Crystals that contain selenium: volume per atom, formation energy and Young's modulus

For 10 crystals that contain selenium, the table gives volume per atom, formation energy and Young's modulus. The values come from PET-OMat-S calculations that I run in UPET 0.3.1. The mean atomic mass is not a calculated result. It follows from the formula alone.

| crystal | volume per atom (Å³) | formation energy (eV/atom) | Young's modulus (GPa) | mean atomic mass (u) |
|---|---|---|---|---|
| Pb5TeSe4 (C2/m) | 31.052 | -0.53 | 55.4 | 148 |
| Zn3Cd5SeS7 (P3m1) | 24.316 | -0.67 | 55.0 | 66 |
| Al3InAg4Se8 (C2) | 26.166 | -0.57 | 42.5 | 79 |
| Zn5TeSeS3 (R3m) | 22.630 | -0.68 | 72.3 | 63 |
| Zn4Te2SeS (P1) | 25.592 | -0.58 | 63.2 | 78 |
| Ag2Bi2SeS3 (R-3m) | 23.323 | -0.23 | 40.2 | 101 |
| SrCd3Se4 (Pm-3m) | 25.870 | -0.81 | 68.8 | 93 |
| Zn6Cd2Te2SeS5 (Cmm2) | 24.285 | -0.64 | 63.7 | 69 |
| Cd3CoSe3S (Amm2) | 26.602 | -0.42 | 46.4 | 83 |
| TaCu3Se4 (I-42m) | 22.310 | -0.34 | 46.5 | 86 |

The formation energy and the Young's modulus mostly run against each other. A higher formation energy usually comes with a lower Young's modulus. Zn4Te2SeS and Zn3Cd5SeS7 go against this: Zn4Te2SeS has the higher formation energy (-0.58 eV/atom against -0.67 eV/atom), yet its Young's modulus is higher, 63.2 GPa against 55.0 GPa. I find the same kind of exception when I compare TaCu3Se4 with Al3InAg4Se8. With -0.34 eV/atom against -0.57 eV/atom, TaCu3Se4 has the higher formation energy, and still its Young's modulus is higher: 46.5 GPa, where Al3InAg4Se8 gives 42.5 GPa.

Calculations of this kind cannot show that all of these crystals can be made. Some of them exist only on paper.